Crystals that contain niobium: calculated density and longitudinal speed of sound

For 11 crystals that contain niobium, the density and longitudinal speed of sound were calculated with PET-OMat-S using UPET, and the results are collected in the table. Whether all of these crystals can be made was not settled by these calculations. Some of them exist only on paper.

| crystal | density (g/cm³) | longitudinal speed of sound (km/s) |
|---|---|---|
| Nb3MoN4 (Pmm2) | 8.2 | 8.2 |
| Nb5VN6 (P-6m2) | 7.8 | 8.2 |
| NbCrN2 (Imma) | 7.2 | 7.3 |
| NbCrAlC (P-6m2) | 5.8 | 7.1 |
| Hf3Nb3C2N4 (Cm) | 10.7 | 6.5 |
| ZrNb2Mo3N6 (P3m1) | 8.3 | 6.5 |
| TaNbP2 (Imm2) | 8.7 | 6.3 |
| Hf3NbO8 (P2/m) | 8.3 | 6.3 |
| Nb8GaNi2Si (P422) | 8.1 | 5.9 |
| Nb3Co6AgW3 (Cm) | 11.9 | 5.3 |
| NbW4 (C2/m) | 16.6 | 5.0 |

In this set, the density was highest for NbW4, with 16.6 g/cm³, and lowest for NbCrAlC, with 5.8 g/cm³. Across the table, the longitudinal speed of sound was generally lower for crystals whose density was higher. Against this tendency, Hf3Nb3C2N4 had a higher density than Nb8GaNi2Si (10.7 g/cm³ against 8.1 g/cm³) but a longitudinal speed of sound that was higher (6.5 km/s against 5.9 km/s). Although their density was almost equal, at 8.2 g/cm³ for Nb3MoN4 and 8.3 g/cm³ for ZrNb2Mo3N6, the longitudinal speed of sound differed clearly, with 8.2 km/s for Nb3MoN4 and 6.5 km/s for ZrNb2Mo3N6.